**Worked example: formation energy and bulk modulus of crystals that contain silver**

The table below lists the formation energy and bulk modulus of 11 crystals that contain silver, all calculated with PBEsol in the unnamed code. Keep in mind that these calculations say nothing about whether every one of these crystals can actually be made. Some are known only from calculations.

```
crystal	structure	formation energy (eV/atom)	bulk modulus (GPa)
CsAgO	I4/mmm	-0.7908	25
Ba2Ag2BiP	P-6m2	-0.6706	47
Li2CdAg	F-43m	-0.2339	49
Zn2AlAgTe4	I-42m	-0.3451	50
GaAgTeSe	I2_12_12_1	-0.3047	53
Ag2HgGeSe4	I-42m	-0.1718	56
LiAg2Sn	Pm-3m	-0.1870	70
AgPtBi2	P-3m1	-0.1461	87
Ag5Sn	R32	-0.0378	108
Cu3Ag3Sn2	P-6m2	0.0420	111
AgMo	R-3m	0.4840	195
```

Of the crystals in the table, AgMo has the highest formation energy, 0.4840 eV/atom, and CsAgO has the lowest, −0.7908 eV/atom. In most cases, the crystal with the higher formation energy also has the higher bulk modulus. Li2CdAg and Zn2AlAgTe4 go against this. The formation energy is higher for Li2CdAg (−0.2339 eV/atom) than for Zn2AlAgTe4 (−0.3451 eV/atom), whereas the bulk modulus of Li2CdAg, 49 GPa, is lower than that of Zn2AlAgTe4, 50 GPa.